# Band gaps of selected crystals that contain aluminium

The band gaps of 19 crystals that contain aluminium were calculated with HSEsol, using VASP, and are collected in the table. The crystal structures had previously been relaxed with PBEsol. The mean atomic mass is fixed by the formula and is not an output of the calculations.

| crystal | mean atomic mass (u) | band gap (eV) |
|---|---|---|
| Al2O3 (R-3c) | 20.39 | 7.921 |
| ScAl2GaO6 (Cm) | 26.46 | 5.520 |
| RbAlO2 (Fd-3m) | 36.11 | 4.952 |
| Sc2AlGaO6 (P-6m2) | 28.26 | 4.918 |
| MgTiAl2O6 (R-3) | 22.21 | 4.897 |
| Rb2AlGaO4 (F-43m) | 41.45 | 4.620 |
| AlInO3 (R32) | 37.96 | 4.140 |
| Sc2AlBiO6 (R3) | 42.19 | 3.898 |
| AlGa2InO6 (P-3m1) | 37.72 | 3.818 |
| Sc2AlGa3N6 (P31m) | 34.18 | 3.765 |
| Al2Cu3RhO6 (C2/m) | 36.96 | 3.164 |
| AlP (zinc blende) | 28.98 | 2.197 |
| Sc2AlGa3P6 (P31m) | 42.66 | 2.189 |
| AlInP2 (R3m) | 50.94 | 1.995 |
| AlIn3N4 (P3m1) | 53.43 | 1.231 |
| Sc3AlN4 (P4/mmm) | 27.23 | 1.021 |
| AlGaSbN (Pmm2) | 58.12 | 0.000 |
| AlInAs2 (P3m1) | 72.91 | 0.000 |
| AlIn2P2N (P3m1) | 55.43 | 0.000 |

The mean atomic mass tends to fall as the band gap rises. Compare Rb2AlGaO4 with Sc3AlN4: the band gap is 4.620 eV and 1.021 eV respectively, so Rb2AlGaO4 has the larger band gap, yet its mean atomic mass is higher (41.45 u against 27.23 u). AlInO3 and AlP are a further exception. AlInO3 has the larger band gap (4.140 eV against 2.197 eV), yet its mean atomic mass of 37.96 u is higher than that of AlP, which is 28.98 u. Crystals that contain oxygen (10 of them) have an average band gap of 4.785 eV, and the others one of 1.378 eV.